Crystals that contain gallium: effective electron mass and band gap

Here are 11 crystals that contain gallium, each with its effective electron mass and band gap as calculated with vdW-DF-cx in SIESTA. All structures had been relaxed with PBE before these calculations.

| crystal | structure | electron mass (mₑ) | band gap (eV) |
|---|---|---|---|
| CaGa2Si2O8 | P-3c1 | 0.446 | 3.79 |
| Al3GaB2N6 | Cm | 0.404 | 3.11 |
| Ga3AlN4 | Pc | 0.196 | 2.28 |
| ScGaIn2O6 | R3 | 0.271 | 2.16 |
| Sc2AlGaB2N6 | Cm | 2.630 | 2.10 |
| ScAl2GaB2N6 | Cm | 1.682 | 2.10 |
| LuGaIn2O6 | R3 | 0.229 | 1.84 |
| Sc2Ga2InN5 | Cm | 0.197 | 1.66 |
| GaIn2BN4 | Pm | 0.101 | 0.50 |
| GaAlSb2 | Cm | 0.033 | 0.48 |
| ZnGaTlO4 | R3m | 0.107 | 0.34 |

The range of band gap runs from 0.34 eV for ZnGaTlO4 up to 3.79 eV for CaGa2Si2O8. Ordering the crystals by rising effective electron mass puts them roughly in order of rising band gap too. Sc2AlGaB2N6 and Al3GaB2N6 run the other way. The effective electron mass of Sc2AlGaB2N6, at 2.630 mₑ, is larger than the 0.404 mₑ of Al3GaB2N6, yet the band gap of Sc2AlGaB2N6 is smaller, at 2.10 eV against 3.11 eV. Likewise, ScAl2GaB2N6 has a larger effective electron mass than Ga3AlN4, at 1.682 mₑ against 0.196 mₑ, and still a smaller band gap, at 2.10 eV against 2.28 eV.